Here the calculated elastic constant C12, elastic constant C11 and band gap are shown for 10 crystals that contain selenium. The values come from rVV10 calculations carried out in the unnamed code.

\begin{tabular}{lrrrr}
\hline
crystal & structure & C12 (GPa) & C11 (GPa) & band gap (eV) \\
\hline
Zr2Te3Se & P3m1 & 31.61 & 82.23 & 0.00 \\
Ga2TeSe & R3m & 20.13 & 74.36 & 0.25 \\
PtTeSe & P-3m1 & 49.79 & 143.41 & 0.00 \\
Al2TeSe & R3m & 21.12 & 77.15 & 0.83 \\
ZnPbTeSe & R3m & 22.71 & 53.99 & 0.74 \\
Hf2TeSe2S & P3m1 & 21.24 & 101.32 & 0.00 \\
Sn3Te5Se & R3 & 30.91 & 59.38 & 0.00 \\
MoTeSe & P-6m2 & 35.12 & 136.72 & 0.48 \\
Zr2Te3Se & P-3m1 & 16.72 & 72.95 & 0.00 \\
Sc2Ge2Se5 & P-3m1 & 27.24 & 94.02 & 0.84 \\
\hline
\end{tabular}

The values in the table do not show any clear tendency linking the elastic constant C12 with the band gap. Compare Al2TeSe and Hf2TeSe2S: the elastic constant C12 is nearly equal (21.12 GPa and 21.24 GPa), yet the band gap differs clearly (0.83 eV and 0.00 eV).